### Crystals that contain titanium: density and mean nearest-neighbour distance

The following table covers 9 crystals that contain titanium and gives their density and mean nearest-neighbour distance as calculated with PET-MAD-S 1.6 in UPET. The formula alone sets the mean atomic mass, so this column is not a calculated result.

| crystal | structure | mean atomic mass (u) | density (g/cm³) | mean nearest-neighbour distance (Å) |
|---|---|---|---|---|
| ZrTiO4 | Pmma | 34 | 4.4 | 1.982 |
| Ti4CN | I-4m2 | 36 | 4.7 | 2.054 |
| Ti4TaC5 | R-3m | 43 | 6.9 | 2.177 |
| TiWPC | P-6m2 | 69 | 9.2 | 2.241 |
| HfTiCu2Si4 | P4mm | 58 | 6.8 | 2.502 |
| Ti4Si7Ge | C2 | 38 | 4.5 | 2.522 |
| Ti2SiGe | P2/m | 49 | 5.4 | 2.604 |
| ZrHfTi2Si4 | Pmmm | 60 | 6.2 | 2.642 |
| TiIr4RuW2 | Pmm2 | 161 | 18.2 | 2.677 |

At 2.677 Å, the mean nearest-neighbour distance of TiIr4RuW2 is the largest in the set. ZrTiO4 has the smallest, 1.982 Å. Crystals with a higher mean atomic mass mostly have a larger mean nearest-neighbour distance as well. TiWPC and Ti2SiGe go the other way. TiWPC has the higher mean atomic mass, 69 u against 49 u, and still its mean nearest-neighbour distance is smaller, 2.241 Å against 2.604 Å.